**Calculated formation energy, density and shear modulus of crystals of space group P2/c**

For 9 crystals of space group P2/c, UPET calculations at the PET-OMAD-S level give the formation energy, density and shear modulus shown below.

| crystal | formation energy (eV/atom) | density (g/cm³) | shear modulus (GPa) |
|---|---|---|---|
| Ta2Pd5Ir5 | −0.3692 | 17.495 | 130 |
| CsKPtC2 | −0.0361 | 5.061 | 18 |
| Mg2ZnSi2 | 0.0549 | 3.050 | 19 |
| SiGeSn2 | 0.1562 | 5.079 | 19 |
| TaAsP | −0.6333 | 9.545 | 91 |
| HfTiSi4 | −0.6255 | 6.313 | 94 |
| SrCaSi4 | −0.4238 | 3.162 | 37 |
| TaNbSb4 | −0.2607 | 9.502 | 69 |
| YScAlN3 | −1.6087 | 4.975 | 125 |

Of all entries, Ta2Pd5Ir5 has the highest shear modulus (130 GPa) and CsKPtC2 the lowest (18 GPa). As shear modulus rises, formation energy mostly falls. Compare Ta2Pd5Ir5 with TaAsP. With 130 GPa, Ta2Pd5Ir5 has the higher shear modulus (against 91 GPa), yet its formation energy of −0.3692 eV/atom is higher than the −0.6333 eV/atom of TaAsP. The 3 entries that contain tantalum average 97 GPa in shear modulus, against 52 GPa for all other entries.